### Computed work function and mean nearest-neighbour distance of films that contain copper

Calculations with AM05 in SIESTA 5.4.2 give the work function and mean nearest-neighbour distance of 17 films that contain copper. The table collects the results.

| crystal | crystal structure | film | work function (eV) | mean nearest-neighbour distance (Å) |
|---|---|---|---|---|
| CuO(101) | – | 8 Å, O at the surface | 5.55 | 1.865 |
| NiCu3(111) | Cu3Au type | 4.1 Å | 4.89 | 2.416 |
| Cu3Pt(111) | Cu3Au type | 4.2 Å | 5.08 | 2.530 |
| NiCuSb2(10-10) | P-3m1 | 14.0 Å | 4.33 | 2.534 |
| Ni2Cu5Pt7(11-20) | – | 10 Å, Ni at the surface | 4.73 | 2.538 |
| NiCu2Sn(010) | P2_1/m | 6.4 Å | 4.53 | 2.546 |
| Co2Cu5Pt7(11-20) | – | 10 Å, Co at the surface | 4.56 | 2.551 |
| CuPt(11-20) | – | 10 Å, Cu at the surface | 4.76 | 2.571 |
| InCu2Sb(11-20) | P-6m2 | 10.5 Å | 4.35 | 2.579 |
| AlCu6Sn(0001) | – | 8 Å, Al at the surface | 4.65 | 2.580 |
| Cu6SnSb(0001) | – | 8 Å, Sb at the surface | 4.32 | 2.587 |
| InCu6Sn(0001) | – | 8 Å, In at the surface | 4.45 | 2.592 |
| Cu2Au2SiSn(001) | – | 13 Å, Si at the surface | 4.67 | 2.597 |
| Cu5Ag2Pt7(11-20) | – | 10 Å, Ag at the surface | 4.52 | 2.637 |
| Al2CuAg2(001) | Immm | 13.6 Å | 4.01 | 2.667 |
| InCu2Au2Sn(001) | – | 13 Å, In at the surface | 4.09 | 2.691 |
| CuAuSn(001) | – | 13 Å, Sn at the surface | 4.38 | 2.695 |

The mean nearest-neighbour distance reaches its maximum for CuAuSn(001) and its minimum for CuO(101). The two values are 2.695 Å and 1.865 Å. An inverse trend is visible. Crystals with a larger mean nearest-neighbour distance mostly show a smaller work function. Not every pair follows this. Cu2Au2SiSn(001) has a mean nearest-neighbour distance of 2.597 Å, and NiCuSb2(10-10) one of 2.534 Å. The work function of Cu2Au2SiSn(001) is larger, however, at 4.67 eV compared with 4.33 eV.